Data for films that contain calcium: calculated band gap, surface energy and work function

The following data cover 7 films that contain calcium. For each, the table gives the band gap, surface energy and work function, calculated with PBE in Quantum ESPRESSO.

```
crystal         crystal structure    film  band gap (eV)  surface energy (J/m²)  work function (eV)
BaCa5(100)                   C2/m   9.8 Å          0.000                  0.422                2.74
CaSi(001)                    Cmcm  15.6 Å          0.000                  0.743                3.22
Ca2As(100)                 I4/mmm   9.2 Å          0.000                  0.532                2.54
Ca2AgSi(010)                 Amm2   3.9 Å          0.000                  0.650                2.39
CaMnSi(100)                P4/nmm   7.9 Å          0.000                  1.152                3.30
Ca2P(11-20)                  R-3m  18.7 Å          0.000                  0.639                2.94
Ca2MgPdPt(100)               Imm2   8.7 Å          0.000                  0.907                3.24
```

Of the crystals listed, CaMnSi(100) has the highest surface energy, at 1.152 J/m², and BaCa5(100) has the lowest surface energy, at 0.422 J/m². Broadly, the surface energy follows the work function: a larger work function mostly goes with a higher surface energy. Compare BaCa5(100) with Ca2AgSi(010): the work function of BaCa5(100) is larger (2.74 eV against 2.39 eV), while its surface energy is lower (0.422 J/m² against 0.650 J/m²). This runs against the tendency.